### Table of effective electron mass, minimum direct gap and effective hole mass for crystals of three elements

Each row gives one of 9 crystals of three elements, with the effective electron mass, minimum direct gap and effective hole mass calculated with PBEsol in VASP. The geometries used here had been relaxed with PBE.

| crystal | electron mass (mₑ) | minimum direct gap (eV) | hole mass (mₑ) |
|---|---|---|---|
| Hf3Si3N8 (R-3m) | 0.48 | 1.8 | 0.661 |
| NbBO4 (I4_1/amd) | 5.46 | 2.6 | 1.893 |
| SrMgF4 (P4/mmm) | 0.51 | 5.6 | 2.071 |
| Si7SnC8 (Pm) | 0.35 | 1.5 | 0.656 |
| Zr3Si3N8 (R-3m) | 0.51 | 1.5 | 0.636 |
| In2SeS (Pmn2_1) | 0.32 | 1.4 | 0.597 |
| KBiO2 (R-3m) | 0.34 | 1.6 | 2.474 |
| SnSiO4 (C222_1) | 0.58 | 2.9 | 3.972 |
| Al6BiSb5 (P-4m2) | 0.06 | 0.9 | 0.132 |

A larger minimum direct gap mostly goes with a larger effective hole mass. NbBO4 runs against this: its minimum direct gap is larger than that of KBiO2 (2.6 eV against 1.6 eV), yet its effective hole mass is smaller (1.893 mₑ against 2.474 mₑ).